### Crystals of space group P2_1 that contain silicon: lattice parameter a and shear modulus

This entry collects 6 crystals of space group P2_1 that contain silicon. For each one I list the lattice parameter a and shear modulus, calculated in MACE at the MACE-MPA-0+D3(BJ) level.

| crystal | a (Å) | shear modulus (GPa) |
|---|---|---|
| SiGeSn2O8 | 6.05 | 118.8 |
| SiGeN2O | 5.36 | 69.0 |
| CaLiSiHO4 | 5.31 | 51.8 |
| SnSiO4 | 5.31 | 26.8 |
| CoIrSi2 | 4.52 | 124.2 |
| NiRuSi2 | 4.51 | 96.4 |

I get the smallest lattice parameter a for NiRuSi2 (4.51 Å) and the largest lattice parameter a for SiGeSn2O8 (6.05 Å). I checked whether the shear modulus tracks the lattice parameter a, and in this set it does not in any clear way. SiGeN2O and SnSiO4 have nearly the same lattice parameter a (5.36 Å and 5.31 Å), but clearly different shear moduli (69.0 GPa and 26.8 GPa).